For 7 crystals of space group I-4m2 that contain tin, the band gap and mean nearest-neighbour distance were calculated with CP2K 2026.2 at the PBEsol level and are given in the table.

| crystal | band gap (eV) | mean nearest-neighbour distance (Å) |
|---|---|---|
| HfSiGeSnO8 | 1.82 | 1.7755 |
| Hf2SiSnO8 | 3.43 | 1.8468 |
| GeSnO4 | 0.88 | 1.9440 |
| Sn2CO2 | 0.00 | 2.0692 |
| HfSnS4 | 0.69 | 2.5210 |
| Ge5Sn | 0.00 | 2.5434 |
| ZrSnS4 | 0.78 | 2.5494 |

For most crystals in the table, a larger mean nearest-neighbour distance corresponds to a smaller band gap. ZrSnS4 has a larger mean nearest-neighbour distance than Sn2CO2 (2.5494 Å against 2.0692 Å), but its band gap is larger (0.78 eV against 0.00 eV). ZrSnS4 has the largest mean nearest-neighbour distance (2.5494 Å) and HfSiGeSnO8 the smallest (1.7755 Å).